For 9 crystals that contain oxygen I calculated the maximum atomic spin moments with revPBE, using SIESTA. The results are in the table. Structure relaxation was done earlier, with PBE. Mean atomic mass is taken from the formula and is not an output of the runs.

```
crystal              max. spin moment of an atom (μB)  mean atomic mass (u)
Ba3Ti2TaO9 (P4/mmm)                              0.19                 55.51
TiNbO4 (Imm2)                                    0.42                 34.13
TiVO4 (P2_1/c)                                   0.93                 27.13
HfTiWMoO8 (Pmmm)                                 1.43                 52.84
NbV2WO8 (P2/m)                                   1.67                 42.22
Nb2VWO8 (C2/m)                                   1.85                 45.72
MnO2 (P4_2nm)                                    2.49                 28.98
CrGa2O4 (spinel)                                 3.54                 36.49
YMnO3 (R3)                                       4.11                 38.37
```

There is no clear tendency linking mean atomic mass and maximum atomic spin moment among these entries. I split the table: the 4 crystals that contain titanium average 0.74 μB in maximum atomic spin moment, the remaining ones 2.73 μB. The maximum atomic spin moment ranges from 0.19 μB for Ba3Ti2TaO9 to 4.11 μB for YMnO3.